Crystals that contain phosphorus compared by formation energy, density and volume per atom

We calculated the formation energy, density and volume per atom for 11 crystals that contain phosphorus with PBE+D3(BJ) in VASP, and the results are listed below. You do not need a calculation for the mean atomic mass: it comes straight from the formula.

```
crystal        structure  formation energy (eV/atom)  mean atomic mass (u)  density (g/cm³)  volume per atom (Å³)
BiP                  R3m                        0.05                119.98              8.1                  24.7
Zn2HgBiP            P4mm                        0.13                114.26              7.8                  24.2
AlGa2In3As3P3       P31m                       -0.22                 69.05              4.7                  24.1
ScNbP2I2            P2/m                       -0.58                 75.60              5.2                  24.1
PSe                P-3m1                        0.05                 54.97              4.7                  19.3
TaMoP2Cl2          P-6m2                       -0.44                 68.29              6.6                  17.3
B7SbP8              Imm2                        0.46                 27.83              2.8                  16.4
P2TeO8              Pnnm                       -1.55                 28.87              3.9                  12.3
AgPO2               P4mm                       -0.56                 42.71              5.8                  12.2
Al2B4PN5           P-3m1                       -0.29                 16.52              2.5                  11.2
LiPNF                R3m                       -1.24                 17.73              2.7                  11.1
```

The volume per atom runs from 11.1 Å³ for LiPNF up to 24.7 Å³ for BiP. Crystals with a larger volume per atom mostly have a higher mean atomic mass as well. The trend is not followed by B7SbP8 and AgPO2. The volume per atom of B7SbP8 is larger (16.4 Å³, against 12.2 Å³ for AgPO2), while the mean atomic mass of B7SbP8, at 27.83 u, is lower than the 42.71 u of AgPO2. A similar volume per atom does not mean a similar mean atomic mass: Zn2HgBiP and AlGa2In3As3P3 have 24.2 Å³ and 24.1 Å³, but 114.26 u and 69.05 u.